Calculated density and mean nearest-neighbour distance for crystals of space group P2/m

For 11 crystals of space group P2/m, density and mean nearest-neighbour distance were calculated with PBE+D3(BJ) using GPAW. The results are listed below.

| crystal | density (g/cm³) | mean nearest-neighbour distance (Å) |
|---|---|---|
| NiSbTe4 | 7.43 | 2.690 |
| ZrHf3Se8 | 7.18 | 2.670 |
| HfSnSe4 | 6.75 | 2.688 |
| NbAlTe4 | 6.58 | 2.756 |
| HfSnSe2S2 | 6.04 | 2.612 |
| ZrSnSe4 | 5.81 | 2.694 |
| TiSnSe4 | 5.74 | 2.595 |
| ZrHf3S8 | 5.64 | 2.541 |
| HfNb3S8 | 5.21 | 2.476 |
| ZrHfS4 | 5.08 | 2.543 |
| CaMgCd2Cl8 | 3.20 | 2.604 |

In most pairs of crystals, the one with the larger mean nearest-neighbour distance also has the higher density. ZrSnSe4 and ZrHf3Se8 run against this tendency. ZrSnSe4 has the larger mean nearest-neighbour distance, 2.694 Å against 2.670 Å, yet its density is lower: 5.81 g/cm³ against 7.18 g/cm³. Values of mean nearest-neighbour distance range from 2.476 Å for HfNb3S8 to 2.756 Å for NbAlTe4. HfSnSe2S2 and CaMgCd2Cl8 have nearly the same mean nearest-neighbour distance, 2.612 Å and 2.604 Å, but clearly different density: 6.04 g/cm³ against 3.20 g/cm³. In the series TiSnSe4 2.595 Å, ZrSnSe4 2.694 Å, HfSnSe4 2.688 Å, only one element changes, but mean nearest-neighbour distance neither rises nor falls throughout.